For 6 point defects in crystals that contain silicon, the following table gives the change in volume per atom, maximum gap near the Fermi level and distance to the site's neighbours. All values were calculated with PBE, using GPAW.

| crystal | crystal structure | defect | change in volume (%) | max. gap near the Fermi level (eV) | mean distance to neighbours (Å) |
|---|---|---|---|---|---|
| Si2Ge | Cm | Sn-doped, cell of 24 atoms | 2.63 | 0.30 | 2.5644 |
| Si | I-43m | 4.35% P | −0.88 | 1.17 | 2.3514 |
| SiSnC2 | P3m1 | 25% Ga | 2.83 | 0.82 | 2.0810 |
| Si2GeN4 | I-42d | 25% In | 10.41 | 1.73 | 2.0421 |
| Si3Sn2C5 | P3m1 | B-doped, cell of 30 atoms | 1.23 | 1.24 | 2.0194 |
| SiO2 | C2 | H-doped, cell of 24 atoms | 2.56 | 3.61 | 1.7242 |

No crystal in the table exceeds Si2GeN4 with 25% In in change in volume per atom, which reaches 10.41 % there, and none falls below Si with 4.35% P, at −0.88 %. There is no obvious connection here between change in volume per atom and distance to the site's neighbours.